### Minimum direct gaps of crystals of space group R-3m

The minimum direct gaps given below for 13 crystals of space group R-3m come from calculations with PBE in GPAW. Each structure was first relaxed with r2SCAN, and these calculations started from the result. The mean atomic mass listed in the table is taken from the formula rather than from the calculations.

| crystal | minimum direct gap (eV) | mean atomic mass (u) |
|---|---|---|
| B6O | 1.89 | 11.6 |
| YSeF | 3.12 | 62.3 |
| Si5PbN8 | 1.17 | 32.8 |
| TlBiS2 | 0.44 | 119.4 |
| Si5GeN8 | 2.51 | 23.2 |
| ScAgO2 | 2.81 | 46.2 |
| Ge2TeS | 0.20 | 76.2 |
| LaCuO2 | 2.51 | 58.6 |
| CaCN2 | 4.37 | 20.0 |
| ScCuF4 | 0.87 | 30.7 |
| NaYS2 | 3.10 | 44.0 |
| Zn2Ga3InO8 | 2.09 | 41.6 |
| SnCN2 | 1.59 | 39.7 |

Across this set, knowing the minimum direct gap of a crystal says little about its mean atomic mass. Across the table, the minimum direct gap ranges from 0.20 eV for Ge2TeS to 4.37 eV for CaCN2. The mean minimum direct gap is 1.25 eV among the 3 crystals that contain sulfur and 2.29 eV among those that do not.